# The mean nearest-neighbour distance, surface energy and density of states near the Fermi level of films with (100) faces from calculation

For each of 11 films with (100) faces, the table gives the mean nearest-neighbour distance, surface energy and density of states near the Fermi level as calculated with PBE in CP2K.

```
crystal	crystal structure	film	mean nearest-neighbour distance (Å)	surface energy (J/m²)	DOS within 0.2 eV of the Fermi level (states/eV per atom)
OsB2(100)	Pmmn	7.2 Å	1.8979	2.615	0.288
CoNiSi2(100)	P2_1	8.8 Å	2.2751	1.952	0.603
NiSi(100)	Pnma	7.8 Å	2.2910	2.142	0.571
NiPtSi2(100)	Pmn2_1	10.5 Å	2.3335	1.644	0.372
HfNi2Si2(100)	I4/mmm	5.6 Å	2.3467	2.253	0.766
NiPtGe2(100)	Pmn2_1	5.4 Å	2.4115	1.244	0.587
TiSi(100)	Pnma	9.8 Å	2.4638	2.337	0.570
PdIrGe(100)	P4/nmm	5.8 Å	2.4959	1.452	0.849
AlNiCu(100)	Imm2	4.1 Å	2.4969	1.874	0.808
WSi2(100)	I4/mmm	6.5 Å	2.5540	2.736	0.702
TaV(100)	Cmmm	9.6 Å	2.6251	2.398	1.093
```

In this set, TaV(100) has the largest mean nearest-neighbour distance and OsB2(100) the smallest mean nearest-neighbour distance, with values of 2.6251 Å and 1.8979 Å. The mean nearest-neighbour distance and the density of states near the Fermi level tend to move together in this set: crystals with a larger mean nearest-neighbour distance usually have a higher density of states near the Fermi level. TiSi(100) does not follow this: its mean nearest-neighbour distance is larger than that of CoNiSi2(100) (2.4638 Å against 2.2751 Å), yet its density of states near the Fermi level is lower (0.570 states/eV per atom against 0.603 states/eV per atom). Another exception concerns WSi2(100) and PdIrGe(100): WSi2(100) has the larger mean nearest-neighbour distance (2.5540 Å against 2.4959 Å), yet its density of states near the Fermi level of 0.702 states/eV per atom is lower than the 0.849 states/eV per atom of PdIrGe(100). Although NiPtSi2(100) and HfNi2Si2(100) match closely in mean nearest-neighbour distance (2.3335 Å against 2.3467 Å), their density of states near the Fermi level is clearly different (0.372 states/eV per atom against 0.766 states/eV per atom).